For 15 crystals of two elements, the formation energy and mean nearest-neighbour distance below were calculated with AM05 using VASP 6.6.1.

```
crystal	formation energy (eV/atom)	mean nearest-neighbour distance (Å)
AlPd (R-3m)	-0.730	2.614
Pt2Si (P-62m)	-0.695	2.422
Al2Ru (Fddd)	-0.684	2.566
MoSi2 (P6_222)	-0.635	2.546
TiNi3 (Cu3Au type)	-0.490	2.512
AlAu (R-3m)	-0.302	2.692
NbW3 (Fm-3m)	-0.073	2.748
In2Cu (I4/mcm)	-0.023	2.751
TaMo3 (Pm-3n)	0.081	2.599
NiCu (CsCl type)	0.084	2.413
NbMo3 (Pm-3n)	0.138	2.601
Zn3Sb2 (Pn-3m)	0.177	2.709
SiPb (I-4m2)	0.531	2.873
SiC (Pm)	0.531	1.736
GeC7 (P-43m)	0.734	1.647
```

Knowing the formation energy says little here about the mean nearest-neighbour distance. The mean nearest-neighbour distance ranges from 1.647 Å for GeC7 to 2.873 Å for SiPb.